In this exercise we look at 13 crystals of space group P-6m2 that contain molybdenum. Their density of states near the Fermi level and volume per atom were calculated with vdW-DF-cx, using SIESTA, and are listed in the table. The mean atomic mass follows from the chemical formula alone and did not need any calculation.

```json
[
  {"crystal": "Cr6CoMo", "DOS within 0.2 eV of the Fermi level (states/eV per atom)": 1.68, "mean atomic mass (u)": 58.36, "volume per atom (Å³)": 11.89},
  {"crystal": "Fe6CoMo", "DOS within 0.2 eV of the Fermi level (states/eV per atom)": 1.18, "mean atomic mass (u)": 61.24, "volume per atom (Å³)": 10.70},
  {"crystal": "WMoN2Cl2", "DOS within 0.2 eV of the Fermi level (states/eV per atom)": 0.69, "mean atomic mass (u)": 63.12, "volume per atom (Å³)": 13.57},
  {"crystal": "TiMoTe2S2", "DOS within 0.2 eV of the Fermi level (states/eV per atom)": 0.83, "mean atomic mass (u)": 77.19, "volume per atom (Å³)": 21.43},
  {"crystal": "WMoP2Br2", "DOS within 0.2 eV of the Fermi level (states/eV per atom)": 0.95, "mean atomic mass (u)": 83.59, "volume per atom (Å³)": 18.37},
  {"crystal": "ZrMoTe2S2", "DOS within 0.2 eV of the Fermi level (states/eV per atom)": 0.58, "mean atomic mass (u)": 84.42, "volume per atom (Å³)": 22.16},
  {"crystal": "TaMoSe4", "DOS within 0.2 eV of the Fermi level (states/eV per atom)": 0.44, "mean atomic mass (u)": 98.80, "volume per atom (Å³)": 21.07},
  {"crystal": "HfMoTe2S2", "DOS within 0.2 eV of the Fermi level (states/eV per atom)": 0.55, "mean atomic mass (u)": 98.96, "volume per atom (Å³)": 21.90},
  {"crystal": "ReMoSe4", "DOS within 0.2 eV of the Fermi level (states/eV per atom)": 0.58, "mean atomic mass (u)": 99.67, "volume per atom (Å³)": 19.96},
  {"crystal": "PtMoSe4", "DOS within 0.2 eV of the Fermi level (states/eV per atom)": 0.55, "mean atomic mass (u)": 101.15, "volume per atom (Å³)": 20.55},
  {"crystal": "ReMoTe4", "DOS within 0.2 eV of the Fermi level (states/eV per atom)": 0.61, "mean atomic mass (u)": 132.09, "volume per atom (Å³)": 24.95},
  {"crystal": "CoW6Mo", "DOS within 0.2 eV of the Fermi level (states/eV per atom)": 1.28, "mean atomic mass (u)": 157.24, "volume per atom (Å³)": 15.36},
  {"crystal": "CoRe6Mo", "DOS within 0.2 eV of the Fermi level (states/eV per atom)": 0.85, "mean atomic mass (u)": 159.02, "volume per atom (Å³)": 14.25}
]
```

In most cases, a crystal with a higher density of states near the Fermi level has a smaller volume per atom. ReMoTe4 goes against this tendency. Its density of states near the Fermi level is higher than that of TaMoSe4 (0.61 states/eV per atom against 0.44 states/eV per atom), yet its volume per atom, 24.95 Å³, is larger than the 21.07 Å³ of TaMoSe4. Compare TiMoTe2S2 and ReMoSe4 as well. The density of states near the Fermi level of TiMoTe2S2 (0.83 states/eV per atom) is higher than that of ReMoSe4 (0.58 states/eV per atom), while the volume per atom of TiMoTe2S2 is larger, with 21.43 Å³ against 19.96 Å³. The series TiMoTe2S2 21.43 Å³, ZrMoTe2S2 22.16 Å³, HfMoTe2S2 21.90 Å³ replaces one element by the next in its group, yet the volume per atom rises at some steps and falls at others. Splitting the table, the 4 crystals that contain cobalt give a mean volume per atom of 13.05 Å³ and the remaining ones 20.44 Å³. At the top of the range of volume per atom is ReMoTe4 with 24.95 Å³. At the bottom is Fe6CoMo with 10.70 Å³.